## Lattice parameter b, density and formation energy calculated for crystals of space group P2/m that contain carbon

This table records the calculated lattice parameter b, density and formation energy for 10 crystals of space group P2/m that contain carbon. All calculations were done with PBEsol in GPAW.

| crystal | b (Å) | density (g/cm³) | formation energy (eV/atom) |
|---|---|---|---|
| ZrTiC2 | 2.9782 | 5.81 | -0.060 |
| CaIn2C2 | 3.4935 | 5.53 | 0.845 |
| ZrHf2In3C6 | 3.3727 | 9.18 | 0.387 |
| CaAl2C2 | 3.1748 | 2.71 | 0.202 |
| ZrInC2 | 3.3893 | 7.26 | 0.401 |
| ZrTa2Mo3C6 | 3.1197 | 10.41 | -0.346 |
| TiTa2VC4 | 3.0750 | 10.34 | -0.692 |
| Hf2VC3 | 3.1739 | 10.97 | -0.702 |
| Ge5C | 3.7526 | 5.51 | 0.388 |
| HfInC2 | 3.3637 | 10.14 | 0.385 |

On the whole, the lattice parameter b was larger where the formation energy was higher, although the tendency was not strict. The tendency did not hold for ZrTiC2 and Hf2VC3. Although the formation energy of ZrTiC2 was higher (-0.060 eV/atom, compared with -0.702 eV/atom), its lattice parameter b came out smaller (2.9782 Å, compared with 3.1739 Å).